The table lists product of resistivity and mean free path, electron–phonon coupling constant, mean nearest-neighbour distance and Drude plasma energy for 14 crystals of two elements, calculated with r2SCAN in the unnamed code.

```
crystal    structure  resistivity × mean free path (×10⁻¹⁶ Ω m²)  electron–phonon coupling λ  mean nearest-neighbour distance (Å)  Drude plasma energy (eV)
AlIr       CsCl type                                       24.37                       0.098                               2.5918                      4.33
BaAu2         P6/mmm                                       24.28                       0.286                               3.0267                      4.18
ZrSi2           Cmcm                                       23.80                       0.225                               2.5715                      3.75
AlCo       CsCl type                                       19.34                       0.056                               2.4450                      3.82
Zr2Ag         I4/mmm                                       16.81                       0.337                               3.0240                      3.88
LiPt2    cubic Laves                                       12.52                       0.406                               2.7591                      5.74
Ta3Cu2        I4/mmm                                       11.72                       0.428                               2.6771                      4.57
MgSc       CsCl type                                       10.02                       0.314                               3.1160                      4.53
Cu2Rh      CdI2 type                                        7.04                       0.308                               2.5423                      6.80
Al5Cu           Pmmm                                        6.44                       0.427                               2.7137                      9.96
TiN        rock salt                                        6.02                       0.761                               2.1163                      7.86
VW         CsCl type                                        5.67                       0.579                               2.6556                      7.82
Ru3Mo          P-6m2                                        5.61                       0.817                               2.6652                      7.10
CuIr          P4/mmm                                        4.41                       0.684                               2.6386                      7.61
```

Across the table, the electron–phonon coupling constant ranges from 0.056 for AlCo to 0.817 for Ru3Mo. The table shows a tendency for the product of resistivity and mean free path to be smaller in crystals whose electron–phonon coupling constant is larger. Against the trend, LiPt2, although its electron–phonon coupling constant (0.406) is larger than that of Cu2Rh (0.308), has a product of resistivity and mean free path of 12.52 ×10⁻¹⁶ Ω m², which is larger than the 7.04 ×10⁻¹⁶ Ω m² of Cu2Rh.